This entry collects 18 crystals of space group R-3m. For each one, the mean nearest-neighbour distance and Fermi velocity were calculated with PBE, and the runs were done in VASP.

| crystal | mean nearest-neighbour distance (Å) | mean Fermi velocity (×10⁵ m/s) |
|---|---|---|
| ZnHg | 2.88 | 13.152 |
| InAg2 | 2.95 | 11.026 |
| LiAg | 2.79 | 10.137 |
| GaInBi2 | 3.04 | 9.038 |
| HfNbN2 | 2.23 | 8.223 |
| AlAuTe2 | 2.89 | 7.066 |
| Cd2BiCl | 3.06 | 6.872 |
| ReW3 | 2.73 | 6.383 |
| HgPbTe2 | 3.15 | 6.151 |
| Cu3Ru | 2.58 | 4.325 |
| TiTa | 2.94 | 4.022 |
| HfTiGe2 | 2.63 | 3.938 |
| NbCrC2 | 2.14 | 3.725 |
| AuPd3 | 2.80 | 2.596 |
| Ni3Cu | 2.49 | 2.426 |
| Fe2SO | 2.24 | 1.423 |
| EuZnSe2 | 2.83 | 1.334 |
| CaSm | 3.83 | 0.881 |

At 3.83 Å, CaSm tops the table in mean nearest-neighbour distance, while NbCrC2 sits at the bottom with 2.14 Å. There is no clear trend linking the mean nearest-neighbour distance to the Fermi velocity in this set. Although the mean nearest-neighbour distance of LiAg (2.79 Å) nearly matches that of AuPd3 (2.80 Å), the Fermi velocity of LiAg is 10.137 ×10⁵ m/s, well away from the 2.596 ×10⁵ m/s of AuPd3.